Table of calculated elastic constant C44, shear modulus and elastic constant C13: crystals of space group P-4m2

Calculations with PET-OMat-S in UPET were carried out for 9 crystals of space group P-4m2. The resulting elastic constant C44, shear modulus and elastic constant C13 are summarized in the table. No calculation is required for the mean atomic mass, which is determined by the formula.

```
crystal	C44 (GPa)	shear modulus (GPa)	C13 (GPa)	mean atomic mass (u)
Cd3Cu7Ag2	45	29.13	89.1	83.15
GeC3	228	207.75	123.3	27.17
Hf3WO8	54	96.32	58.8	70.61
MnCo2Ni4Ru	124	83.24	139.9	63.58
MnAl2FeSn2	45	41.90	34.3	67.03
Ni3Pt3Sn2	64	59.00	142.8	124.84
MgHgSe2	22	15.16	36.7	95.71
Zn4TeSeS2	36	27.26	44.9	66.53
Co3Ni3Ru2	135	93.35	139.8	69.38
```

Crystals with a higher elastic constant C13 tend to have a higher elastic constant C44 as well. An exception to this tendency is provided by Ni3Pt3Sn2 and GeC3: Ni3Pt3Sn2 has the higher elastic constant C13 of the two (142.8 GPa against 123.3 GPa), yet its elastic constant C44 (64 GPa) is lower than that of GeC3 (228 GPa).